Calculated elastic constant C12, elastic constant C11 and Debye temperature of crystals of space group R-3m

Below are elastic constant C12, elastic constant C11 and Debye temperature for 10 crystals of space group R-3m. These are calculated values, obtained with rigid-ion Morse in LAMMPS.

```
crystal	C12 (GPa)	C11 (GPa)	elastic Debye temperature (K)
SrCaO2	54.1	159	461.7
SrMgO2	89.8	143	442.9
Mg5Zn2O7	106.1	316	745.0
Co2Ni3O5	108.4	325	628.6
CaZn3O4	113.0	264	577.2
NiO	116.1	348	654.0
Zn2Ni3O5	116.4	348	639.5
LiAlO2	146.6	425	922.4
Zr4TiO10	174.2	456	730.4
Zr3GeO8	191.7	438	692.8
```

The highest Debye temperature is found for LiAlO2, with 922.4 K. The lowest is found for SrMgO2, with 442.9 K. In most cases, the crystal with the higher Debye temperature also has the higher elastic constant C11. An exception: Mg5Zn2O7 has a higher Debye temperature than NiO (745.0 K against 654.0 K), yet its elastic constant C11 of 316 GPa is lower than the 348 GPa of NiO. Mg5Zn2O7 and Zr4TiO10 have nearly the same Debye temperature, 745.0 K and 730.4 K. Their elastic constants C11 differ clearly: 316 GPa against 456 GPa.